Every value in the table below is a calculated one: UPET 0.3.1 was used with PET-OMat-S+D3(BJ) to obtain the mean nearest-neighbour distance, formation energy and density of 18 crystals that contain tungsten.

| crystal | structure | mean nearest-neighbour distance (Å) | formation energy (eV/atom) | density (g/cm³) |
|---|---|---|---|---|
| WMoTe2Se2 | Pmn2_1 | 2.6111 | -0.337 | 8.35 |
| W2MoTe3Se3 | Cm | 2.5986 | -0.347 | 9.09 |
| WMo2Te3Se3 | Cm | 2.5952 | -0.404 | 8.41 |
| W2TeSe3 | Imm2 | 2.5678 | -0.422 | 9.53 |
| W3MoTe2Se6 | Pmm2 | 2.5657 | -0.455 | 9.00 |
| W3MoTe2Se6 | Pm | 2.5640 | -0.457 | 8.97 |
| WMoTe2S2 | Cm | 2.5034 | -0.544 | 7.75 |
| W2Se3S | P-6m2 | 2.4940 | -0.650 | 9.10 |
| WMoSe3S | Cm | 2.4866 | -0.707 | 7.87 |
| W3MoTeSe4S3 | Pm | 2.4741 | -0.666 | 8.40 |
| W2Se3S | Cm | 2.4696 | -0.653 | 9.07 |
| WMoSe3S | P2_1/m | 2.4653 | -0.705 | 7.86 |
| WMoSe2S2 | P3m1 | 2.4577 | -0.794 | 7.46 |
| W3MoSe4S4 | Pm | 2.4461 | -0.780 | 8.05 |
| WMoSe2S2 | Pm | 2.4434 | -0.797 | 7.42 |
| W2SeS3 | Pmm2 | 2.4273 | -0.851 | 8.25 |
| WMoS4 | Pmmn | 2.4015 | -0.981 | 6.43 |
| WMoS4 | Cm | 2.4011 | -0.981 | 6.43 |

The density follows the formation energy fairly well here. In most pairs of crystals, the one with the higher formation energy also has the higher density. WMoTe2Se2 and W2Se3S (P-6m2) are an example that does not fit. Although the formation energy of WMoTe2Se2 is higher (-0.337 eV/atom, versus -0.650 eV/atom for W2Se3S (P-6m2)), its density is lower (8.35 g/cm³, versus 9.10 g/cm³). It helps to split the table in two. Of the crystals, 15 contain selenium, and their mean density is 8.46 g/cm³, whereas the other crystals have a mean of 6.87 g/cm³.